# Computed density of states near the Fermi level and substitution energy for oxygen-doped crystals

The table below lists the density of states near the Fermi level and substitution energy of 7 oxygen-doped crystals, all calculated with PBE in VASP.

```
crystal   crystal structure                     defect  DOS within 0.4 eV of the Fermi level (states/eV per atom)  substitution energy (eV)
GaInP2                 R-3m  O-doped, cell of 28 atoms                                                      0.398                    -2.527
Zr6CN3                   R3  O-doped, cell of 40 atoms                                                      0.525                    -1.976
ZrN               rock salt  O-doped, cell of 32 atoms                                                      0.323                    -1.498
Hf3Ti2N5               C2/m  O-doped, cell of 30 atoms                                                      0.402                    -1.334
AlGa2PN2               P3m1  O-doped, cell of 36 atoms                                                      0.101                    -1.097
HfN               rock salt  O-doped, cell of 32 atoms                                                      0.300                    -1.013
Ta3AlC2            P6_3/mmc  O-doped, cell of 48 atoms                                                      0.240                    -0.964
```

The density of states near the Fermi level and the substitution energy tend to move in opposite directions: where the density of states near the Fermi level is higher, the substitution energy is mostly lower. The tendency does not hold for every pair. O-doped Zr6CN3 has the higher density of states near the Fermi level (0.525 states/eV per atom against 0.398 states/eV per atom for O-doped GaInP2), yet its substitution energy of -1.976 eV is higher than that of O-doped GaInP2, at -2.527 eV. O-doped GaInP2 and O-doped Hf3Ti2N5 have nearly the same density of states near the Fermi level, 0.398 states/eV per atom and 0.402 states/eV per atom, but clearly different values of the substitution energy, -2.527 eV and -1.334 eV. Each defect is taken as neutral, and its energy is referred to the pure elements as the source and sink of atoms.